## Calculated band gap, maximum instantaneous d-shell moment and maximum lasting d-shell moment of crystals of three elements

For 15 crystals of three elements, the table shows the band gap, maximum instantaneous d-shell moment and maximum lasting d-shell moment. These were obtained from PBEsol+DMFT calculations in w2dynamics. The structures used here come from an earlier relaxation with HSE06. The calculations assume a paramagnet at 600 K. The column with the mean atomic mass is not a computed result. It is derived from the formula.

```
crystal     structure  band gap (eV)  mean atomic mass (u)  max. instantaneous moment of a d shell (μB)  max. lasting moment of a d shell (μB)
MnSnO3            R-3           2.89                  44.3                                          4.9                                   4.86
SrCrO2         P4/mmm           2.08                  42.9                                          3.9                                   3.82
CoAs2O6         P-31m           3.19                  33.9                                          2.9                                   2.90
ZrCoO3            R-3           3.64                  39.6                                          2.9                                   2.88
NiWO4            P2/c           3.37                  51.1                                          1.9                                   1.85
Lu2NiO4        I4/mmm           1.36                  67.5                                          1.9                                   1.79
NbCoGe   half-Heusler           1.03                  74.8                                          1.7                                   0.04
NbCoSi   half-Heusler           0.82                  60.0                                          1.7                                   0.06
LiNbSe3           R3c           0.87                  67.4                                          1.7                                   0.03
Au2MoO4        spinel           0.96                  79.1                                          1.6                                   0.04
NbCuN2           R-3m           0.66                  46.1                                          1.5                                   0.00
LiVO3             R-3           3.30                  21.2                                          1.5                                   0.02
LiNbO3            R3c           4.89                  29.6                                          1.4                                   0.00
TiGeO4            I-4           6.04                  30.7                                          1.2                                   0.04
ZrNiGe   half-Heusler           0.63                  74.2                                          1.0                                   0.02
```

The table shows a link between the two properties. A larger maximum lasting d-shell moment mostly comes with a larger maximum instantaneous d-shell moment. The tendency fails for TiGeO4 and NbCuN2. Of the two, TiGeO4 has the larger maximum lasting d-shell moment, with 0.04 μB against 0.00 μB. But the maximum instantaneous d-shell moment of TiGeO4 is smaller: 1.2 μB against 1.5 μB. The same holds for Au2MoO4 and LiNbSe3. The maximum lasting d-shell moment of Au2MoO4 is 0.04 μB, and that of LiNbSe3 is 0.03 μB. So Au2MoO4 has the larger maximum lasting d-shell moment. But the maximum instantaneous d-shell moment of Au2MoO4 is smaller, with 1.6 μB against 1.7 μB. The maximum instantaneous d-shell moment ranges from 1.0 μB for ZrNiGe to 4.9 μB for MnSnO3.